LDA calculations in SIESTA supplied the volume per atom, maximum atomic spin moment and density of the 11 crystals that contain oxygen in the following table.

| crystal | structure | volume per atom (Å³) | max. spin moment of an atom (μB) | density (g/cm³) |
|---|---|---|---|---|
| LiFePO4 | Pnma | 9.71 | 3.57 | 3.855 |
| Ti3VO8 | C222 | 10.84 | 0.72 | 4.116 |
| TiAlO3 | R3c | 9.22 | 0.87 | 4.427 |
| TiNbV2O8 | P2/m | 10.13 | 1.08 | 5.065 |
| ZrHfTiMoO8 | P2 | 12.70 | 1.23 | 5.899 |
| Sr2ZrRuO6 | P4/mcc | 12.48 | 0.14 | 6.166 |
| VSnO2 | R-3m | 13.08 | 1.68 | 6.400 |
| Ba2TiRuO6 | Pmm2 | 12.25 | 0.00 | 7.046 |
| InFeO3 | R-3c | 9.85 | 1.87 | 7.373 |
| HfVO4 | I4_1md | 10.73 | 0.92 | 7.571 |
| CrBiO3 | R3c | 11.08 | 2.42 | 9.261 |

Whether the maximum atomic spin moment is high or low tells little about the volume per atom of these crystals. Of the crystals in the table, LiFePO4 has the largest maximum atomic spin moment, at 3.57 μB, and Ba2TiRuO6 the smallest, at 0.00 μB. For the 5 crystals that contain titanium, the mean maximum atomic spin moment comes to 0.78 μB. The remaining crystals average 1.77 μB.